The table lists mean nearest-neighbour distance and surface energy for 12 films that contain antimony. All values were calculated with MACE-MPA-0 in MACE.

```
crystal,crystal structure,film,mean nearest-neighbour distance (Å),surface energy (J/m²)
GaInSbN(11-20),R3m,3.9 Å,2.123,0.27
Fe2SbAsS2(010),Pc,11.6 Å,2.250,0.80
Sb4Te3Se3(010),C2/m,6.2 Å,2.725,0.30
CdAgSb(110),half-Heusler,6.9 Å,2.840,0.46
FeSb2(010),Pnnm,12.9 Å,2.538,0.88
AlIn2SbP2(100),Imm2,10.5 Å,2.509,0.50
InAlSb2(11-20),R3m,4.5 Å,2.699,0.38
Ni3Sb(100),Pmmn,6.4 Å,2.549,1.26
Ga2In3SbAs4(100),Imm2,6.4 Å,2.571,0.46
Na3Sb(0001),P6_3/mmc,19.1 Å,3.125,0.25
AlInSbP(11-20),R3m,8.4 Å,2.506,0.27
Ga2SbAs(11-20),R3m,10.4 Å,2.519,0.45
```

- 1.26 J/m² for Ni3Sb(100) is the highest surface energy listed. The lowest is 0.25 J/m², for Na3Sb(0001).
- In this table, mean nearest-neighbour distance and surface energy show no clear relation.
- With mean nearest-neighbour distance values of 2.509 Å and 2.549 Å, AlIn2SbP2(100) and Ni3Sb(100) are almost alike. In surface energy they are not: 0.50 J/m² against 1.26 J/m².